For 16 point defects in crystals that contain iridium, the change in volume per atom and distance to the site's neighbours were calculated with r2SCAN in the unnamed plane-wave code. The results follow.

| crystal | crystal structure | defect | change in volume (%) | mean distance to neighbours (Å) |
|---|---|---|---|---|
| Ir5Sn7 | I4mm | Al-doped, cell of 36 atoms | −0.86 | 2.927 |
| IrWO5 | Amm2 | Mo-doped, cell of 28 atoms | −0.05 | 1.941 |
| Ir3S8 | R-3 | As-doped, cell of 33 atoms | 0.03 | 2.407 |
| Al6Cu3IrRu4 | Amm2 | 8.33% Ga | 0.15 | 2.759 |
| Nb3Ir | Pm-3n | 12.5% Pt | 0.20 | 2.898 |
| Co3IrSi4 | R3 | 8.33% Ni | 0.22 | 2.573 |
| PtIr7 | C2/m | Au-doped, cell of 32 atoms | 0.42 | 2.765 |
| TiIr3 | Cu3Au type | Ta-doped, cell of 32 atoms | 0.49 | 2.737 |
| IrSb3 | Im-3 | Pb-doped, cell of 32 atoms | 0.61 | 2.850 |
| CrIr3 | Cu3Au type | Mo-doped, cell of 32 atoms | 0.67 | 2.705 |
| TiZnIr2 | Heusler | 12.5% W | 0.71 | 2.628 |
| Ir3Mo | P6_3/mmc | 25% Nb | 0.72 | 2.748 |
| Ga3In5Ir4 | P-43m | Cd-doped, cell of 24 atoms | 1.23 | 2.770 |
| CaIrSi3 | I4mm | In-doped, cell of 25 atoms | 2.72 | 2.773 |
| IrWO4 | I4_1md | 25% Sb | 3.31 | 2.155 |
| Pd2PtIrSi4 | Pm | 25% Cd | 3.65 | 2.768 |

Knowing the distance to the site's neighbours of a crystal in this table says little about its change in volume per atom. Dividing the table by whether the crystals contain silicon gives 3 crystals with a mean change in volume per atom of 2.20 % and a remainder with a mean of 0.59 %.